**Computed basal-plane Drude plasma energy, lattice parameter c, density of states near the Fermi level and phonon-limited resistivity at 300 K for crystals of the NiAs type**

This table gives calculated values, not measured ones: the basal-plane Drude plasma energy, lattice parameter c, density of states near the Fermi level and phonon-limited resistivity at 300 K of 17 crystals of the NiAs type, obtained with r2SCAN in the unnamed code.

```
crystal,basal-plane Drude plasma energy (eV),c (Å),DOS within 0.2 eV of the Fermi level (states/eV per atom),resistivity from phonons at 300 K (μΩ cm)
VP,2.90,6.1866,0.619,29
TiS,3.31,6.4127,0.630,52
TaP,3.54,6.6757,0.357,34
ZrS,3.72,7.0702,0.390,38
NbC,4.10,5.3525,0.415,36
CoTe,4.30,5.3261,0.724,21
WP,5.41,6.4183,0.358,20
AlRh,6.02,7.8497,0.642,9
PtSb,6.52,5.5187,0.429,18
NiSb,6.57,5.1227,0.464,8
PdSb,6.87,5.6394,0.418,15
AlAg,7.25,8.8944,0.310,10
AuSn,7.70,5.5938,0.307,12
NiSn,7.85,5.0432,0.501,6
PdSn,7.90,5.5526,0.455,12
PtSn,8.10,5.4694,0.342,8
ZnCu,9.07,8.3166,0.292,4
```

Of all entries, ZnCu reaches the highest basal-plane Drude plasma energy (9.07 eV), while VP shows the lowest (2.90 eV). Where the basal-plane Drude plasma energy is higher, the phonon-limited resistivity at 300 K is mostly lower. The tendency does not hold between PdSn and NiSb: the basal-plane Drude plasma energy is 7.90 eV for PdSn and 6.57 eV for NiSb, but the phonon-limited resistivity at 300 K is 12 μΩ cm for PdSn and 8 μΩ cm for NiSb, so PdSn has the higher phonon-limited resistivity at 300 K. For the 4 crystals that contain tin, the mean basal-plane Drude plasma energy comes to 7.89 eV. The remaining crystals average 5.35 eV. Replacing one element by the next heavier one in its group raises the basal-plane Drude plasma energy at each step: NiSn 7.85 eV, PdSn 7.90 eV, PtSn 8.10 eV.